# Results for crystals that contain phosphorus: mean nearest-neighbour distance and density

The table below lists the mean nearest-neighbour distance and density of 21 crystals that contain phosphorus, calculated with SevenNet-0 in SevenNet. Unlike the other columns, the mean atomic mass followed directly from the formula.

| crystal | structure | mean nearest-neighbour distance (Å) | density (g/cm³) | mean atomic mass (u) |
|---|---|---|---|---|
| Al6PN5 | Cm | 1.94 | 3.043 | 22 |
| Al3PN2 | Imm2 | 1.99 | 2.933 | 23 |
| Al2B2SbP3 | Cm | 2.13 | 3.450 | 36 |
| Al4GaB3P8 | Cm | 2.13 | 2.770 | 29 |
| AlGa4P4N | Cm | 2.23 | 3.853 | 44 |
| LiCo6P4 | P-6m2 | 2.26 | 6.510 | 44 |
| Zn3P2 | P4_2/nmc | 2.37 | 4.530 | 52 |
| Al6AsP5 | R3 | 2.39 | 2.549 | 33 |
| AlGa4As4P | R3m | 2.45 | 4.576 | 64 |
| Ga3SbAsP | Cm | 2.45 | 4.969 | 73 |
| Al2SbP | F-43m | 2.46 | 3.457 | 52 |
| AlIn4P5 | I-4 | 2.48 | 4.230 | 64 |
| NaInPCl | P-6m2 | 2.51 | 2.642 | 51 |
| GaIn2AsP2 | Imm2 | 2.51 | 4.763 | 73 |
| Nb2AsP | Pc | 2.54 | 7.063 | 73 |
| In4SbAs2P | Amm2 | 2.65 | 5.199 | 95 |
| In3BiAsP | Pm | 2.67 | 5.744 | 110 |
| In2SbP | P-4m2 | 2.68 | 5.068 | 96 |
| BaMg2P2 | P-3m1 | 2.76 | 3.204 | 50 |
| BaCd2P2 | P-3m1 | 2.81 | 5.358 | 85 |
| KP2 | cubic Laves | 2.88 | 2.922 | 34 |

The density ranged from 2.549 g/cm³ for Al6AsP5 to 7.063 g/cm³ for Nb2AsP. In most cases, the crystals with the higher density also showed the higher mean atomic mass.

An exception to this was found in LiCo6P4 compared with AlGa4As4P: 6.510 g/cm³ against 4.576 g/cm³ for the density, which is higher for LiCo6P4, but 44 u against 64 u for the mean atomic mass, which is lower for LiCo6P4. Although the atoms of AlGa4As4P were heavier, it was the less dense of the two, because they took up more room: 23.10 Å³ per atom against 11.23 Å³ for LiCo6P4. Likewise, Al6PN5 had a higher density than NaInPCl, 3.043 g/cm³ as opposed to 2.642 g/cm³, while the mean atomic mass of Al6PN5 was lower than that of NaInPCl, 22 u as opposed to 51 u. For NaInPCl the mean atomic mass was higher than for Al6PN5, yet the density was lower. This followed from the volume per atom, which was 32.09 Å³ for NaInPCl and 11.96 Å³ for Al6PN5.